### Calculated minimum direct gap, ionisation energy and electron affinity of films with (001) faces that contain germanium

The entries of the following table give the minimum direct gap, ionisation energy and electron affinity of 10 films with (001) faces that contain germanium, as computed with PBE in VASP 6.6.1. The crystal structures were not relaxed with the method used for the properties but, in a preceding step, with PBEsol.

| crystal | crystal structure | film | minimum direct gap (eV) | ionisation energy (eV) | electron affinity (eV) |
|---|---|---|---|---|---|
| Ge3Sn3S4O8(001) | – | 8 Å, S at the surface | 0.85 | 6.22 | 5.70 |
| GeSnO4(001) | – | 8 Å, O at the surface | 1.02 | 7.26 | 6.25 |
| SiGeN2O(001) | P2_1 | 19.2 Å | 3.05 | 6.48 | 3.66 |
| ZrGeO4(001) | I4_1/a | 13.2 Å | 3.99 | 7.51 | 3.56 |
| Ge2SnO6(001) | C2/c | 8.0 Å | 1.09 | 7.01 | 5.93 |
| Al4GeO8(001) | C2/m | 15.1 Å | 2.05 | 6.62 | 4.56 |
| Al2Ge2O7(001) | C2/c | 4.6 Å | 3.32 | 6.60 | 3.29 |
| SiGe(001) | C2/c | 5.6 Å, H-capped | 2.16 | 5.28 | 3.15 |
| Si3Ge2(001) | C2/m | 16.0 Å, H-capped | 0.81 | 4.59 | 3.78 |
| Ge(001) | P4_32_12 | 10.5 Å, H-capped | 1.34 | 5.05 | 3.87 |

- In these crystals, a larger minimum direct gap generally goes along with a smaller electron affinity.
- Comparing Ge2SnO6(001) with Si3Ge2(001) shows a departure from the tendency: Ge2SnO6(001) has the larger minimum direct gap (1.09 eV versus 0.81 eV) but the larger electron affinity (5.93 eV versus 3.78 eV).
- At 6.25 eV, the electron affinity of GeSnO4(001) is largest among these crystals, and at 3.15 eV, that of SiGe(001) is smallest.